**Lattice parameter a and formation energy for a set of crystals of space group P6/mmm that contain nickel**

The table below lists the lattice parameter a and formation energy of 6 crystals of space group P6/mmm that contain nickel, all of which were calculated with SevenNet-0 in SevenNet.

| crystal | a (Å) | formation energy (eV/atom) |
|---|---|---|
| CaNi5 | 4.91 | -0.1211 |
| LaNi5 | 4.98 | -0.2973 |
| GdNi5 | 4.88 | -0.3265 |
| LuNi5 | 4.81 | -0.3479 |
| ThNi2H2 | 4.32 | -0.4174 |
| BaHfAl6Ni4 | 5.30 | -0.4226 |

Of all the entries, BaHfAl6Ni4 shows the largest lattice parameter a, namely 5.30 Å, and ThNi2H2 the smallest, namely 4.32 Å. The formation energy and the lattice parameter a do not appear to be connected in any clear way for these crystals. The lattice parameter a of ThNi2H2 and of BaHfAl6Ni4 differs clearly (4.32 Å and 5.30 Å) even though their formation energy is nearly identical (-0.4174 eV/atom and -0.4226 eV/atom).